Results for crystals of space group R32: density and volume per atom

In UPET, we ran PET-OMat-S calculations on 15 crystals of space group R32. The table holds the resulting density and volume per atom. The mean atomic mass follows from the formula of each crystal, so it is not a calculated result.

| crystal | density (g/cm³) | mean atomic mass (u) | volume per atom (Å³) |
|---|---|---|---|
| In5Au6Bi | 11.4 | 163.7 | 23.90 |
| Au5Sb | 16.0 | 184.4 | 19.17 |
| AlAu5 | 16.0 | 168.6 | 17.45 |
| SrTi2B2O7 | 2.7 | 26.4 | 16.16 |
| V2Al3As3 | 5.3 | 50.9 | 15.89 |
| Ta3Nb3P2C4 | 8.3 | 77.6 | 15.45 |
| ZrIn2PbO6 | 7.4 | 62.4 | 14.06 |
| Ag3BO3 | 6.5 | 54.6 | 13.95 |
| Cr3Ga2Mo3 | 8.8 | 72.9 | 13.75 |
| CaSc2NbO6 | 4.2 | 31.9 | 12.76 |
| GaIn3O6 | 6.8 | 51.0 | 12.44 |
| LaYAl2O6 | 5.8 | 37.8 | 10.79 |
| LaFe3B4O12 | 4.3 | 27.1 | 10.57 |
| SrZrAl2O6 | 5.2 | 32.9 | 10.52 |
| CrMo2N3 | 8.3 | 47.7 | 9.48 |

- On the whole, the mean atomic mass rises with the density: where the density is higher, the mean atomic mass is mostly higher too.
- CrMo2N3 and Ag3BO3 go against this tendency. The density is 8.3 g/cm³ for CrMo2N3 and 6.5 g/cm³ for Ag3BO3, so it is higher for CrMo2N3, but the mean atomic mass of CrMo2N3 is lower: 47.7 u compared with 54.6 u.
- Because density equals the mean atomic mass divided by the volume per atom, Ag3BO3 can be less dense than CrMo2N3 despite its heavier atoms. Its volume per atom is 13.95 Å³, against 9.48 Å³ for CrMo2N3.
- Among the crystals in the table, 3 contain gold. Their mean density is 14.5 g/cm³, compared with 6.1 g/cm³ for all others.